The 6 crystals with the half-Heusler structure that contain platinum in the table are listed with their mean nearest-neighbour distance and degree of spin polarisation near the Fermi level. These were obtained from calculations with PBEsol in GPAW.

```
crystal  mean nearest-neighbour distance (Å)  degree of spin polarisation (%)
MnPtSb                                2.6590                            86.30
AlCoPt                                2.4934                            69.87
PtReSb                                2.6643                             7.17
TiCuPt                                2.4941                            15.08
NiCuPt                                2.4062                            74.16
VPtSi                                 2.4984                            95.42
```

In the table, PtReSb has the largest mean nearest-neighbour distance, at 2.6643 Å, and NiCuPt has the smallest mean nearest-neighbour distance, at 2.4062 Å. No clear connection between the mean nearest-neighbour distance and the degree of spin polarisation near the Fermi level can be seen here. Compare MnPtSb and PtReSb: mean nearest-neighbour distance 2.6590 Å and 2.6643 Å, degree of spin polarisation near the Fermi level 86.30 % and 7.17 %. The first pair is close, the second is not.